The table below gives the Fermi velocities of 14 crystals that contain nickel, calculated with PBE in CP2K 2026.2. The crystal structures were relaxed beforehand with a different method, PBEsol. One column is not a result of the calculations at all: the mean atomic mass is given by the formula.

```
crystal      structure  mean atomic mass (u)  mean Fermi velocity (×10⁵ m/s)
VNiAu             Imm2                   102                            3.21
TiNiIrRu          P4mm                   100                            2.40
TaNi2           I4/mmm                    99                            4.22
NiAg3           P4/mmm                    96                            5.36
NiAg3       Cu3Au type                    96                            4.86
CrNiTe2          P-3m1                    91                            4.07
ZnCdNiSn          P3m1                    89                            7.60
NiPtSiGe          P4mm                    89                            6.43
TaAlNiCu          P4mm                    83                            4.52
NiCu              Cmmm                    61                            3.33
NbNiSi    half-Heusler                    60                            3.16
Ni3Si       Cu3Au type                    51                            1.66
AlNi            P4/nmm                    43                            4.87
CoNiO2            R-3m                    37                            2.75
```

The highest Fermi velocity in the table belongs to ZnCdNiSn, at 7.60 ×10⁵ m/s, and the lowest to Ni3Si, at 1.66 ×10⁵ m/s. In this table there is no clear relation between mean atomic mass and Fermi velocity.